### Data on crystals with the rock-salt structure: lattice parameter a and Fermi velocity

For 11 crystals with the rock-salt structure, the lattice parameter a and Fermi velocity were calculated with MS2 using GPAW 26.7.0, and the results are given below. The mean atomic mass is not a calculated result but follows from the formula.

```
crystal   a (Å)  mean Fermi velocity (×10⁵ m/s)  mean atomic mass (u)
LuBi     6.1216                             7.7                   192
SnAs     5.6991                            15.0                    97
HfN      4.5088                            11.0                    96
CeS      5.6456                             1.5                    86
LaS      5.8603                             7.5                    85
CeO      4.9283                             2.1                    78
ZrN      4.5663                            10.3                    53
NbC      4.4632                             8.4                    52
AlAs     5.2451                             7.3                    51
TiN      4.2339                             7.5                    31
LiO      4.0442                             2.4                    11
```

The mean atomic mass and the lattice parameter a tend to rise together: a higher mean atomic mass usually goes with a larger lattice parameter a. HfN and AlAs go against this tendency. The mean atomic mass of HfN is higher (96 u against 51 u), yet its lattice parameter a is smaller: 4.5088 Å against 5.2451 Å.